Calculated distance to the site's neighbours and change in volume per atom of zinc-doped crystals that contain copper

We begin with a table of 14 zinc-doped crystals that contain copper, giving the distance to the site's neighbours and change in volume per atom of each as calculated with PBE in the program VASP.

```
crystal      crystal structure                      defect  mean distance to neighbours (Å)  change in volume (%)
AlCuSi2N4                  I-4  Zn-doped, cell of 32 atoms                            2.033                  1.16
Cu2S3O12                   R-3  Zn-doped, cell of 34 atoms                            2.104                 −1.08
GaInCu2O4                P-3m1  Zn-doped, cell of 32 atoms                            2.174                  0.93
Cu2AuAsS4                P-42m  Zn-doped, cell of 32 atoms                            2.342                 −0.50
AlInCu2S4                  I-4  Zn-doped, cell of 32 atoms                            2.370                  1.90
GaCd2CuSe4               I-42m  Zn-doped, cell of 32 atoms                            2.495                 −0.26
Ga2CuAgSe4                 I-4  Zn-doped, cell of 32 atoms                            2.535                  0.36
Cu                         fcc  Zn-doped, cell of 27 atoms                            2.585                  0.58
AlCu                      R-3m  Zn-doped, cell of 32 atoms                            2.697                 −0.42
Al3Cu2PtIr2               Cmm2  Zn-doped, cell of 32 atoms                            2.702                 −0.05
Al2NiCu                 P4/mmm  Zn-doped, cell of 32 atoms                            2.764                  0.85
Al6CuAg                   Pmmm  Zn-doped, cell of 32 atoms                            2.801                  0.76
Mg2CuAgSb2                 R3m  Zn-doped, cell of 24 atoms                            2.838                  1.90
Al3CuAg2                  P3m1  Zn-doped, cell of 24 atoms                            2.847                 −0.24
```

In this table there is no clear relation between the distance to the site's neighbours and the change in volume per atom. The 4 crystals that contain silver have a mean distance to the site's neighbours of 2.755 Å, while the others average 2.427 Å. Zn-doped Mg2CuAgSb2 and Zn-doped Al3CuAg2 have almost the same distance to the site's neighbours, 2.838 Å and 2.847 Å, but clearly different changes in volume per atom: 1.90 % and −0.24 %.